The calculations cover 12 point defects in crystals that contain gallium. They were run with PBE in GPAW 26.7.0. The table collects the resulting density of states near the Fermi level and maximum shift of a host atom.

```
crystal    crystal structure                                                                 defect  DOS within 0.4 eV of the Fermi level (states/eV per atom)  max. shift of a host atom (Å)
BaGa4Cu3              P4/mmm                                      Ba interstitial, cell of 33 atoms                                                       0.36                           1.55
Ga4C                    R-3m                              C vacancy (2-fold site), cell of 29 atoms                                                       0.31                           0.91
CaGa2               P6_3/mmc                                       C interstitial, cell of 25 atoms                                                       0.31                           0.80
GaInBiAs                Pmm2  Bi vacancy, +2.4% biaxial strain in the (100) plane, cell of 31 atoms                                                       0.21                           0.66
Hf2Ga                 I4/mcm                                      Ga interstitial, cell of 25 atoms                                                       0.78                           0.59
Sc3Ga8Au3               Immm                            Au vacancy (10-fold site), cell of 27 atoms                                                       0.41                           0.45
SrGa2H2                P-3m1                                           Ga vacancy, cell of 29 atoms                                                       0.17                           0.44
GaIn2Te3                Immm                             Te vacancy (site 1 of 2), cell of 29 atoms                                                       0.45                           0.34
Ga2Ag                 P4/mmm                                           Ag vacancy, cell of 23 atoms                                                       0.38                           0.15
GaBBi2                  P3m1                                      Ga interstitial, cell of 37 atoms                                                       0.28                           0.15
LaGa6Pd               P4/mmm                                           Pd vacancy, cell of 31 atoms                                                       0.34                           0.14
LiYGa4                 P-6m2                                           Li vacancy, cell of 35 atoms                                                       0.12                           0.04
```

Compare the density of states near the Fermi level with the maximum shift of a host atom. No clear pattern connects the two in this table. The Ba interstitial in BaGa4Cu3 has the largest maximum shift of a host atom here, 1.55 Å. The Li vacancy in LiYGa4 has the smallest, 0.04 Å.